Films with (001) faces: maximum atomic spin moment and electron affinity

Using PBEsol as implemented in GPAW, the maximum atomic spin moment and electron affinity were calculated for 8 films with (001) faces. The results are shown below.

| crystal | crystal structure | film | max. spin moment of an atom (μB) | electron affinity (eV) |
|---|---|---|---|---|
| MnO2(001) | Pnma | 6.9 Å | 2.79 | 6.1 |
| NiWO4(001) | P2/c | 4.9 Å | 1.53 | 6.0 |
| CrO2(001) | P4_2/mnm | 5.8 Å | 2.51 | 5.6 |
| Rb2CuBr2Cl2(001) | Cmce | 10.7 Å | 0.48 | 5.5 |
| NaMoF6(001) | Fm-3m | 4.2 Å | 0.81 | 5.1 |
| RbFeS2(001) | C2/c | 7.2 Å | 2.15 | 4.4 |
| Hf3V2O10(001) | – | 8 Å, V at the surface | 0.90 | 4.1 |
| Ti3O5(001) | Cmcm | 5.0 Å | 0.00 | 4.0 |

The largest maximum atomic spin moment in the table is that of MnO2(001), at 2.79 μB. At the other end stands Ti3O5(001), with 0.00 μB. As a rule, the electron affinity and the maximum atomic spin moment rise together here, although the rule need not hold for every pair. Not every pair follows this. Although Rb2CuBr2Cl2(001) has a larger electron affinity than RbFeS2(001) (5.5 eV against 4.4 eV), its maximum atomic spin moment is smaller (0.48 μB against 2.15 μB).